## Computed Debye temperature, Poisson's ratio and lattice parameter a of crystals of space group P-42_1m

The following values are calculated, not measured: Debye temperature, Poisson's ratio and lattice parameter a for 6 crystals of space group P-42_1m, obtained with rigid-ion Morse in LAMMPS 22 Jul 2025. For clarity, the mean atomic mass is derived from the formula and is not a calculated result.

| crystal | elastic Debye temperature (K) | Poisson's ratio | mean atomic mass (u) | a (Å) |
|---|---|---|---|---|
| TiSiO4 | 907.5 | 0.27 | 23.3 | 4.421 |
| ZrGeO4 | 737.9 | 0.28 | 38.0 | 4.647 |
| SnSiO4 | 705.9 | 0.29 | 35.1 | 4.509 |
| TiSnO4 | 694.3 | 0.26 | 38.4 | 4.665 |
| GeSnO4 | 688.9 | 0.26 | 42.6 | 4.588 |
| Ti2Sn3O10 | 666.9 | 0.26 | 40.8 | 4.689 |

For the 3 crystals that contain titanium, the Poisson's ratio averages 0.26. The remaining crystals average 0.28. The mean atomic mass and the Poisson's ratio broadly move in opposite directions. Crystals with a higher mean atomic mass mostly have a lower Poisson's ratio. Compare ZrGeO4 with TiSiO4. The mean atomic mass is 38.0 u for ZrGeO4 and 23.3 u for TiSiO4, so it is higher for ZrGeO4, yet the Poisson's ratio of ZrGeO4, 0.28, is higher than the 0.27 of TiSiO4.